Calculated density of states near the Fermi level and work function of films that contain silicon

This section treats 10 films that contain silicon. The table gives their density of states near the Fermi level and work function, each computed with WC in SIESTA 5.4.2. All structures enter these calculations after a prior relaxation with r2SCAN.

| crystal | crystal structure | film | DOS within 0.2 eV of the Fermi level (states/eV per atom) | work function (eV) |
|---|---|---|---|---|
| PtSi(110) | Pnma | 6.1 Å | 0.377 | 4.8 |
| ZrHfCo4Si4(010) | C2/m | 3.7 Å | 0.941 | 4.5 |
| W2MoSi6(100) | Fmmm | 4.5 Å | 0.575 | 4.5 |
| HfCoNiSi2(010) | C2/m | 5.5 Å | 0.914 | 4.5 |
| TiMoSi2(100) | Pmn2_1 | 3.9 Å | 0.829 | 4.3 |
| TiTaSi2Ge2(100) | C2 | 6.4 Å | 0.553 | 4.2 |
| ZrTiSi3Ge(100) | C2 | 6.5 Å | 0.606 | 4.0 |
| LaOs2Si2(100) | I4/mmm | 4.2 Å | 1.093 | 3.8 |
| ZrTiSi4(010) | P-1 | 15.1 Å | 0.383 | 3.6 |
| TiSiGe(010) | Fdd2 | 8.6 Å | 0.722 | 3.6 |

We find no clear connection between the work function and the density of states near the Fermi level of these crystals. For the density of states near the Fermi level, LaOs2Si2(100) marks the upper end of the table at 1.093 states/eV per atom, and PtSi(110) marks the lower end at 0.377 states/eV per atom.